We ran AM05 calculations in VASP on 6 crystals that contain nickel, and the table shows the resulting elastic constant C11, Young's modulus and volume per atom.

\begin{tabular}{lrrrr}
\hline
crystal & structure & C11 (GPa) & Young's modulus (GPa) & volume per atom (Å³) \\
\hline
NiPt3 & Cu3Au type & 373.3 & 275 & 13.88 \\
Ni3Pt & Cu3Au type & 321.7 & 274 & 11.60 \\
FeNi3 & Cu3Au type & 312.9 & 282 & 10.56 \\
AlNi & CsCl type & 226.6 & 213 & 11.72 \\
NiAu3 & Cu3Au type & 207.8 & 94 & 15.31 \\
ThNi2 & cubic Laves & 195.3 & 131 & 15.60 \\
\hline
\end{tabular}

The volume per atom ranges from 10.56 Å³ for FeNi3 up to 15.60 Å³ for ThNi2. There is a general tendency for the volume per atom to be smaller in crystals whose Young's modulus is higher, with some exceptions. One exception to this is NiPt3, which has a higher Young's modulus than Ni3Pt (275 GPa against 274 GPa), yet its volume per atom of 13.88 Å³ is larger than the 11.60 Å³ of Ni3Pt.